Table of elastic constant C13 and volume per atom for crystals that contain magnesium

This page collects the elastic constant C13 and volume per atom of 10 crystals that contain magnesium, as calculated with MACE-MPA-0 in MACE 0.3.16.

```
crystal             C13 (GPa)  volume per atom (Å³)
La2MgPb (P6_3/mmc)         30                31.752
Mg2CdSb2 (P-3m1)           26                27.919
Mg6TeSeS4 (R3)             31                25.516
MgZn4S5 (I-4m2)            57                20.780
LiMgPt4 (P-6)              95                15.192
MgCdO2 (P3m1)              68                14.510
MgGa6Fe6 (P6/mmm)          39                14.069
Mg3SeO6 (R-3)              81                10.630
Mg3ZnGe2O8 (R-3m)          92                10.611
Mg3ZnO4 (R-3m)             74                 9.775
```

There is a general tendency here: where the elastic constant C13 is higher, the volume per atom is usually smaller. Comparing LiMgPt4 and Mg3ZnO4 shows an exception. The elastic constant C13 is higher for LiMgPt4 (95 GPa) than for Mg3ZnO4 (74 GPa). The volume per atom, however, is larger for LiMgPt4 (15.192 Å³) than for Mg3ZnO4 (9.775 Å³). In this set, Mg3ZnO4 has the smallest volume per atom, at 9.775 Å³, and La2MgPb the largest volume per atom, at 31.752 Å³. Taking only the 4 crystals that contain oxygen, the mean volume per atom is 11.382 Å³. For the others it is 22.538 Å³.